Computed lattice parameter a and minimum direct gap for crystals of space group P3m1 that contain selenium

Table 1 lists the lattice parameter a and minimum direct gap of 7 crystals of space group P3m1 that contain selenium, calculated at the LDA level with GPAW 26.7.0.

| crystal | a (Å) | minimum direct gap (eV) |
|---|---|---|
| MgPbTeSe | 4.2336 | 1.20 |
| MgHgSe2 | 4.2412 | 0.28 |
| ZnPbTeSe | 4.0445 | 0.96 |
| MgCd2Se3 | 4.2180 | 0.90 |
| W2SeS3 | 3.1536 | 1.51 |
| WMoTe2Se2 | 3.3536 | 1.24 |
| MgCdHgSe3 | 4.2423 | 0.21 |

A larger lattice parameter a mostly goes together with a smaller minimum direct gap. One departure from this trend involves MgPbTeSe and ZnPbTeSe: although the lattice parameter a of MgPbTeSe is larger (4.2336 Å versus 4.0445 Å), its minimum direct gap, 1.20 eV, is larger than that of ZnPbTeSe, 0.96 eV. Whether each of these crystals can actually be made is not established by such calculations. Some are known only on paper.